### Band gaps across crystals that contain germanium, as calculated

VASP calculations at the HSE03 level supplied the band gaps of the 12 crystals that contain germanium collected here. The structures themselves come from an earlier relaxation with PBE. The mean atomic mass is not a calculated result. It follows directly from the chemical formula.

```
crystal             band gap (eV)  mean atomic mass (u)
SiGeN2O (Cc)                  5.0                  28.9
Si3Ge3N8 (P-6)                4.3                  29.6
Ti2GePbO6 (I4mm)              2.8                  47.2
LiAgGeS3 (P2_1)               2.4                  47.3
NaGe3P3 (Pmc2_1)              1.6                  47.7
SiGe (zinc blende)            1.0                  50.4
La3Ge2N3O4 (Immm)             1.2                  55.7
SiGe2 (I-4m2)                 1.0                  57.8
Ge3SnSe2S2 (Imm2)             0.7                  69.8
RuGe (CsCl type)              0.0                  86.8
Sc2GeTe3Se (Imm2)             0.8                  89.2
GePb3S4 (P4/mmm)              0.6                 102.8
```

As a rule, though not without exceptions, the mean atomic mass is lower where the band gap is larger. The rule does not hold for every pair. La3Ge2N3O4 has a larger band gap than SiGe (1.2 eV against 1.0 eV), yet a higher mean atomic mass (55.7 u against 50.4 u). Among the 3 crystals that contain nitrogen, the mean band gap is 3.5 eV, compared with 1.2 eV among the others.